## Shear modulus, density and Poisson's ratio of crystals that contain silver

This brief covers 9 crystals that contain silver. For each, it gives shear modulus, density and Poisson's ratio. The values come from SevenNet-0 calculations run in SevenNet 0.13.0.

```
crystal    structure  shear modulus (GPa)  density (g/cm³)  Poisson's ratio
Ag2Te           Cmce                 8.02              7.8           0.4268
Ag2Te         P2_1/c                11.09              8.1           0.3952
TaNbAg2O6         C2                15.71              5.8           0.3736
Ti2CuAg         P3m1                17.05              6.8           0.4257
ZnNiAg         P-62m                17.74              8.9           0.4263
Ag4B3C         P-6m2                19.66              7.8           0.4167
AgPt2Ru         P3m1                36.68             15.8           0.4153
Cu2AgPt         C2/m                37.05             12.3           0.3764
NiAgRu2         P4mm                41.02             10.8           0.3991
```

No crystal here exceeds AgPt2Ru in density, at 15.8 g/cm³. None falls below TaNbAg2O6, at 5.8 g/cm³. The density and the shear modulus tend to rise together. Crystals with a higher density mostly have a higher shear modulus. Compare Ag2Te (Cmce) with TaNbAg2O6. The density of Ag2Te (Cmce) is higher, at 7.8 g/cm³ against 5.8 g/cm³. The shear modulus of Ag2Te (Cmce) is lower, at 8.02 GPa against 15.71 GPa. This breaks the trend. One more case is Ag2Te (P2_1/c) against Ti2CuAg. For density, Ag2Te (P2_1/c) has 8.1 g/cm³ and Ti2CuAg has 6.8 g/cm³. For shear modulus, Ag2Te (P2_1/c) has 11.09 GPa and Ti2CuAg has 17.05 GPa. Ag2Te (P2_1/c) thus combines the higher density with the lower shear modulus.